### Formation energy, mean nearest-neighbour distance and density of states near the Fermi level of crystals of space group P3m1

For 14 crystals of space group P3m1, the table gives the formation energy, mean nearest-neighbour distance and density of states near the Fermi level as calculated with LAK in VASP. The mean atomic mass is not a result of the calculations. It follows directly from the formula.

| crystal | formation energy (eV/atom) | mean nearest-neighbour distance (Å) | mean atomic mass (u) | DOS within 0.2 eV of the Fermi level (states/eV per atom) |
|---|---|---|---|---|
| SiPb3 | 0.365 | 2.8464 | 162.4 | 0.345 |
| InAuSb2 | -0.066 | 2.7800 | 138.8 | 0.620 |
| SiSn3 | 0.169 | 2.7183 | 96.1 | 0.036 |
| Hg2AsCl | -0.141 | 2.6793 | 127.9 | 0.160 |
| Zr2HfCN2 | -1.607 | 2.3001 | 66.8 | 0.277 |
| Ga3SbPN | -0.095 | 2.2446 | 62.7 | 0.149 |
| TaNb2CN2 | -0.949 | 2.2437 | 67.8 | 0.400 |
| Si4GeC | 0.392 | 2.1947 | 32.8 | 0.028 |
| Si3Ge2C | 0.390 | 2.1715 | 40.3 | 0.052 |
| Al3SbN2 | -0.797 | 2.0428 | 38.5 | 0.154 |
| Si3C | 0.331 | 2.0352 | 24.1 | 0.084 |
| Ge3Sn2C3 | 0.725 | 2.0332 | 61.4 | 0.071 |
| TaNbN2 | -0.880 | 1.9745 | 75.5 | 0.208 |
| AlWCN | -0.301 | 1.9653 | 59.2 | 0.232 |

Looking at the mean nearest-neighbour distance column, the largest value belongs to SiPb3 (2.8464 Å) and the smallest to AlWCN (1.9653 Å). On the whole, the mean atomic mass is higher where the mean nearest-neighbour distance is larger.

The tendency does not hold for Si4GeC and TaNbN2: Si4GeC has the larger mean nearest-neighbour distance, 2.1947 Å against 1.9745 Å, but a lower mean atomic mass, 32.8 u against 75.5 u. Compare Si3C and AlWCN as well. The mean nearest-neighbour distance of Si3C (2.0352 Å) is larger than that of AlWCN (1.9653 Å), while the mean atomic mass of Si3C is lower, with 24.1 u against 59.2 u.